Crystals of space group Pmmm: maximum atomic spin moment and density of states near the Fermi level

Using VASP 6.6.1 with revTPSS, we obtained the maximum atomic spin moment and density of states near the Fermi level of 8 crystals of space group Pmmm, listed in the table below. Before these calculations, all structures were relaxed with a different method, PBEsol. The mean atomic mass column is computed from the chemical formula alone. Calculations of this kind do not show whether all of these crystals can be made. Some exist only on paper.

| crystal | max. spin moment of an atom (μB) | mean atomic mass (u) | DOS within 0.2 eV of the Fermi level (states/eV per atom) |
|---|---|---|---|
| Ni3Pd | 0.74 | 70.6 | 1.455 |
| Ni3Au | 0.63 | 93.3 | 1.264 |
| MnFeCoNi | 1.84 | 57.1 | 1.225 |
| Co2PdPt | 1.91 | 104.8 | 0.951 |
| Co4PdPt3 | 1.91 | 115.9 | 0.941 |
| FeCoAuPd | 3.07 | 104.5 | 0.761 |
| FeCoNiPt | 2.91 | 92.1 | 0.555 |
| FeCoNiPd | 2.91 | 70.0 | 0.507 |

The maximum atomic spin moment spans from 0.63 μB for Ni3Au to 3.07 μB for FeCoAuPd. In most pairs of crystals, the one with the larger maximum atomic spin moment has the lower density of states near the Fermi level.

FeCoAuPd and FeCoNiPd go against this tendency. FeCoAuPd has the larger maximum atomic spin moment (3.07 μB against 2.91 μB), yet its density of states near the Fermi level, 0.761 states/eV per atom, is higher than that of FeCoNiPd, 0.507 states/eV per atom. The mean maximum atomic spin moment is 2.68 μB for the 4 crystals that contain iron and 1.30 μB for the remaining ones.